# Survey of density of states near the Fermi level and work function in films with (001) faces

Using VASP with LDA, we computed the density of states near the Fermi level and work function for a set of 9 films with (001) faces, listed in the table that follows. We took structures that had already been relaxed with PBEsol.

| crystal | crystal structure | film | DOS within 0.2 eV of the Fermi level (states/eV per atom) | work function (eV) |
|---|---|---|---|---|
| Ag(001) | fcc | 6.1 Å | 0.34 | 4.7 |
| TiSi2(001) | Cmcm | 3.6 Å | 0.70 | 4.5 |
| Al2Cu3(001) | C2/m | 5.2 Å | 0.34 | 4.8 |
| NiGe(001) | Pnma | 5.7 Å | 0.55 | 4.6 |
| WO2(001) | rutile | 8.0 Å | 0.47 | 4.0 |
| PtBi2(001) | Pa-3 | 13.4 Å | 0.40 | 4.2 |
| Al2Cu(001) | P2/m | 19.7 Å | 0.34 | 4.5 |
| LaMg2Ni(001) | Cmcm | 12.4 Å | 0.56 | 3.4 |
| Pd4Se(001) | P-42_1c | 11.3 Å | 0.64 | 5.1 |

Sorting by work function leaves the density of states near the Fermi level without a clear pattern.